Crystals of three elements: elastic constant C13, transverse speed of sound and bulk modulus

The elastic constant C13, transverse speed of sound and bulk modulus in this table come from PBE calculations in VASP 6.6.1 and cover 13 crystals of three elements.

```
crystal   structure  C13 (GPa)  transverse speed of sound (km/s)  bulk modulus (GPa)
CsRbBr2      P4/mmm          5                               1.3                13.1
GaPO4           I-4         23                               2.6                26.5
Mg3Te2Se       P3m1         24                               2.0                36.9
Mg2SeS        P-4m2         44                               2.6                50.3
Ge2PbS3       P-3m1         41                               2.7                58.8
SrGa2P2    P6_3/mmc         29                               3.3                59.1
CaGa2P2    P6_3/mmc         30                               3.5                63.4
ScAgS2          R3m         49                               2.4                67.5
Sc2TeO2      I4/mmm         38                               2.9                89.5
SrAs2O6       P-31m         50                               3.5               110.3
HfGeO4      P-42_1m        140                               3.8               201.9
Si3Ge3N8         R3        105                               5.1               217.8
TiVC2        P4/mmm        120                               6.1               275.5
```

Sorting by bulk modulus puts the crystals roughly, but not exactly, in order of rising elastic constant C13. One exception is CaGa2P2: its bulk modulus is higher than that of Mg2SeS (63.4 GPa against 50.3 GPa), yet its elastic constant C13 is lower (30 GPa against 44 GPa).